The values below are calculated, not measured. They give the lattice parameter a, density of states near the Fermi level and density of 6 crystals of space group P4/mmm that contain tungsten, from RPBE runs in SIESTA. The calculations do not give the mean atomic mass. We obtain it from the formula.

```
crystal  mean atomic mass (u)  a (Å)  DOS within 0.2 eV of the Fermi level (states/eV per atom)  density (g/cm³)
IrW                     188.0   2.79                                                      0.438             20.4
TaRhW2                  162.9   3.83                                                      1.030             16.4
RhW                     143.4   2.77                                                      0.497             15.7
RuW                     142.5   2.81                                                      1.021             15.5
WMo                     139.9   3.19                                                      0.545             14.3
WSi2                     80.0   3.04                                                      0.582              8.1
```

As a rule, the density of states near the Fermi level is higher where the lattice parameter a is larger. The rule does not always hold. Compare WMo and RuW: lattice parameter a 3.19 Å and 2.81 Å, density of states near the Fermi level 0.545 states/eV per atom and 1.021 states/eV per atom. Here the crystal with the larger lattice parameter a has the lower density of states near the Fermi level, against the trend. The lattice parameter a is largest for TaRhW2 (3.83 Å) and smallest for RhW (2.77 Å). IrW and RuW have nearly the same lattice parameter a: 2.79 Å and 2.81 Å. Their density of states near the Fermi level differs clearly, 0.438 states/eV per atom against 1.021 states/eV per atom.